Listed below are Young's modulus and volume per atom of 9 crystals with the half-Heusler structure. Every value was calculated with PBEsol using SIESTA 5.4.2.

| crystal | Young's modulus (GPa) | volume per atom (Å³) |
|---|---|---|
| TiPtGe | 162.17 | 17.422 |
| HfPtSi | 191.33 | 18.449 |
| TiPtSi | 192.55 | 16.716 |
| InAuSn | 49.38 | 24.283 |
| LiMgAs | 87.93 | 19.780 |
| ZrAlAu | 152.31 | 20.426 |
| ZrPtSi | 182.65 | 18.744 |
| CaLiBi | 35.13 | 30.634 |
| InPtSn | 86.06 | 22.242 |

Of the crystals in the table, TiPtSi has the highest Young's modulus, 192.55 GPa, and CaLiBi the lowest Young's modulus, 35.13 GPa. The Young's modulus and the volume per atom tend to move in opposite directions: a crystal whose Young's modulus is higher usually has a smaller volume per atom. Compare HfPtSi with TiPtGe: HfPtSi has the higher Young's modulus, 191.33 GPa against 162.17 GPa, and still its volume per atom (18.449 Å³) is larger than that of TiPtGe (17.422 Å³). In the series TiPtSi 192.55 GPa, ZrPtSi 182.65 GPa, HfPtSi 191.33 GPa, one element is replaced by the next one down its group each time, and the Young's modulus does not change in one direction throughout.